Using PBE+D3 in CP2K, we calculated the volume per atom and formation energy of 8 crystals of space group R32, and the results are listed below. The mean atomic mass is not a calculated result. It follows directly from the formula.

```
crystal   volume per atom (Å³)  formation energy (eV/atom)  mean atomic mass (u)
LiHN2O6                    9.5                       0.913                    13
HgPbO3                    15.2                      -0.647                    91
HgGeO3                    12.3                      -0.938                    64
LiAs2HO6                   8.4                      -0.965                    25
PbGeO3                    13.6                      -1.175                    66
HgSiO3                    11.0                      -1.421                    55
LiP2HO6                    6.9                      -1.467                    17
BaGeO3                    14.9                      -1.821                    52
```

A higher mean atomic mass mostly comes with a larger volume per atom in this table, though not in every case. Exceptions exist. Take HgGeO3: its mean atomic mass, 64 u, is higher than that of BaGeO3, 52 u. Yet its volume per atom, 12.3 Å³, is smaller than that of BaGeO3, 14.9 Å³.